This table gathers calculated values of ionisation energy, electron affinity and band gap for 8 films with (110) faces. The calculations used AM05 and were run in SIESTA. All structures had been relaxed with PBE before these calculations.

| crystal | crystal structure | film | ionisation energy (eV) | electron affinity (eV) | band gap (eV) |
|---|---|---|---|---|---|
| GePb(110) | zinc blende | 4.6 Å | 4.23 | 3.819 | 0.4 |
| Ge(110) | diamond | 10.2 Å, H-capped | 4.26 | 3.534 | 0.7 |
| GeSn(110) | zinc blende | 6.6 Å, H-capped | 4.53 | 3.527 | 1.0 |
| InCuSe2(110) | I-42d | 4.2 Å | 5.21 | 3.853 | 1.4 |
| GaAgSe2(110) | I-42d | 8.6 Å | 5.63 | 4.239 | 1.4 |
| ZnSe(110) | zinc blende | 6.1 Å | 5.78 | 3.584 | 2.2 |
| MgO(110) | zinc blende | 8.2 Å | 5.13 | 2.336 | 2.8 |
| SiO2(110) | I-4 | 12.5 Å | 8.15 | 4.251 | 3.9 |

Crystals with a larger band gap tend to have a higher ionisation energy as well. An exception appears for MgO(110) and GaAgSe2(110), where MgO(110) has the larger band gap (2.8 eV against 1.4 eV) but a lower ionisation energy (5.13 eV against 5.63 eV). For the 3 crystals that contain germanium, the band gap averages 0.7 eV. The other crystals average 2.3 eV.